Band gaps for crystals of space group R3

Here are band gaps for 16 crystals of space group R3. The calculations used LDA and were carried out in GPAW. The crystal structures were relaxed with r2SCAN before these calculations. The mean atomic mass follows directly from the formula of each crystal.

\begin{tabular}{lrr}
\hline
crystal & band gap (eV) & mean atomic mass (u) \\
\hline
PtBiSb & 0.0 & 175.3 \\
PdPt3Te3Se5 & 0.0 & 122.4 \\
LuAlGa2Se6 & 0.4 & 81.5 \\
Mg2GeSnSe6 & 0.0 & 71.4 \\
Ga7As6P & 0.5 & 69.2 \\
Co3PdSi3Ge & 0.0 & 55.0 \\
InCuSn2O6 & 0.0 & 51.2 \\
ZnCdSn2O6 & 1.2 & 51.1 \\
Co6NiPdSi8 & 0.0 & 46.5 \\
Zn2GeSnO6 & 1.4 & 41.8 \\
Ni4P3S5 & 0.0 & 40.7 \\
Li2ZrWO6 & 3.1 & 38.5 \\
Li2TaNbO6 & 3.5 & 38.4 \\
Mg2GeSnO6 & 3.2 & 33.6 \\
ScAlGa2O6 & 3.6 & 30.7 \\
Li7NbO6 & 3.8 & 17.0 \\
\hline
\end{tabular}

The band gaps mostly run against the mean atomic masses. A crystal with a higher mean atomic mass usually has a smaller band gap. Ga7As6P and Ni4P3S5 run against this tendency. The mean atomic mass of Ga7As6P is higher, at 69.2 u against 40.7 u. Yet its band gap is larger, at 0.5 eV against 0.0 eV. LuAlGa2Se6 and InCuSn2O6 likewise break the pattern. The mean atomic mass is higher for LuAlGa2Se6 (81.5 u) than for InCuSn2O6 (51.2 u). The band gap of LuAlGa2Se6 (0.4 eV) is still larger than that of InCuSn2O6 (0.0 eV). The mean band gap is 3.5 eV for the 3 crystals that contain lithium. For the remaining crystals it is 0.8 eV.